For 13 crystals that contain aluminium, the estimated Vickers hardness, elastic constant C44 and elastic constant C33 were calculated in SevenNet 0.13.0 with SevenNet-l3i5. The results are tabulated here.

| crystal | estimated Vickers hardness (GPa) | C44 (GPa) | C33 (GPa) |
|---|---|---|---|
| Al5GaN6 (P31m) | 16.8 | 102.95 | 358.15 |
| Al2SbAs (R3m) | 3.5 | 20.91 | 100.65 |
| AlB2As3 (P3m1) | 6.0 | 30.66 | 201.02 |
| AlBN2 (R3m) | 14.9 | 100.38 | 636.44 |
| Al3GaSb2P2 (P-4m2) | 4.3 | 35.10 | 83.96 |
| AlGa2N3 (I-4m2) | 14.6 | 143.61 | 245.83 |
| AlIn4N5 (R3m) | 8.0 | 44.06 | 252.99 |
| AlGa2Sb2As (P3m1) | 3.0 | 18.79 | 81.43 |
| Al2GaSbAs2 (I-4m2) | 4.0 | 32.75 | 85.91 |
| AlInSbP (P3m1) | 3.7 | 21.00 | 103.35 |
| AlBP2 (R3m) | 7.5 | 53.42 | 239.04 |
| Al2GaB3N6 (P3m1) | 10.1 | 94.22 | 521.18 |
| AlGa3In2As6 (P3m1) | 4.1 | 24.56 | 100.41 |

Range of the elastic constant C33: from 81.43 GPa for AlGa2Sb2As to 636.44 GPa for AlBN2. Where the elastic constant C33 is higher, the estimated Vickers hardness is usually higher too.

Al2SbAs has a higher elastic constant C33 than Al3GaSb2P2 (100.65 GPa against 83.96 GPa). Its estimated Vickers hardness is nevertheless lower: 3.5 GPa against 4.3 GPa. Averaged over the 5 crystals that contain nitrogen, the elastic constant C33 is 402.92 GPa. Averaged over the others, it is 124.47 GPa.